Listed below are 9 films with (11-20) faces together with their electron affinity, ionisation energy and minimum direct gap, as calculated with PBEsol using Quantum ESPRESSO 7.5.

\begin{tabular}{lrrrrr}
\hline
crystal & crystal structure & film & electron affinity (eV) & ionisation energy (eV) & minimum direct gap (eV) \\
\hline
Al2GaN3(11-20) & P-3m1 & 8.7 Å & 4.1 & 4.7 & 0.560 \\
BeGeAs2(11-20) & R3m & 7.6 Å & 4.8 & 5.0 & 0.646 \\
CdO(11-20) & wurtzite & 7.2 Å & 5.3 & 6.0 & 0.735 \\
GaInN2(11-20) & R3m & 6.7 Å & 4.6 & 5.4 & 1.070 \\
Al2Ga3Sb2As3(11-20) & R3m & 8.3 Å & 4.1 & 4.9 & 1.141 \\
Ga3In2As4P(11-20) & R3m & 8.2 Å & 4.0 & 5.0 & 1.166 \\
Ga2SbAs(11-20) & R3m & 4.2 Å & 3.8 & 5.0 & 1.452 \\
Al3P2N(11-20) & P3m1 & 3.6 Å & 3.9 & 5.7 & 1.808 \\
Zn4CdS5(11-20) & R3m & 3.8 Å & 3.4 & 6.2 & 2.717 \\
\hline
\end{tabular}

- For most pairs of crystals, the one with the larger minimum direct gap has the smaller electron affinity.
- CdO(11-20) and Al2GaN3(11-20) run against this tendency. CdO(11-20) has the larger minimum direct gap of the two (0.735 eV and 0.560 eV), while its electron affinity is larger (5.3 eV and 4.1 eV).
- The electron affinity ranges from 3.4 eV for Zn4CdS5(11-20) to 5.3 eV for CdO(11-20).